We compute the Fermi velocity and density of states near the Fermi level of 12 crystals of two elements with MS2, using GPAW, and collect the results in the table below. We relax all crystal structures with PBE before these calculations. We obtain the mean atomic mass from the chemical formula, not from the calculations.

| crystal | structure | mean Fermi velocity (×10⁵ m/s) | mean atomic mass (u) | DOS within 0.2 eV of the Fermi level (states/eV per atom) |
|---|---|---|---|---|
| Al2Ga | Immm | 13.67 | 41 | 0.4 |
| HfN | rock salt | 10.87 | 96 | 0.3 |
| NaAg | Fd-3m | 9.16 | 65 | 0.3 |
| TiN | rock salt | 7.38 | 31 | 0.4 |
| WN | WC type | 6.98 | 99 | 0.5 |
| YC2 | I4/mmm | 6.03 | 38 | 0.4 |
| YAg2 | I4/mmm | 5.74 | 102 | 0.4 |
| VB2 | P6/mmm | 4.96 | 24 | 0.4 |
| PdSe | NiAs type | 4.53 | 93 | 0.5 |
| FeTe | NiAs type | 3.18 | 92 | 0.9 |
| FeSe | NiAs type | 3.03 | 67 | 1.0 |
| FeS | NiAs type | 2.28 | 44 | 0.6 |

The density of states near the Fermi level and the Fermi velocity run in opposite directions: where the density of states near the Fermi level is higher, the Fermi velocity is usually lower. WN and VB2 illustrate a departure: the density of states near the Fermi level is 0.5 states/eV per atom for WN and 0.4 states/eV per atom for VB2, but the Fermi velocity of WN (6.98 ×10⁵ m/s) is higher than that of VB2 (4.96 ×10⁵ m/s).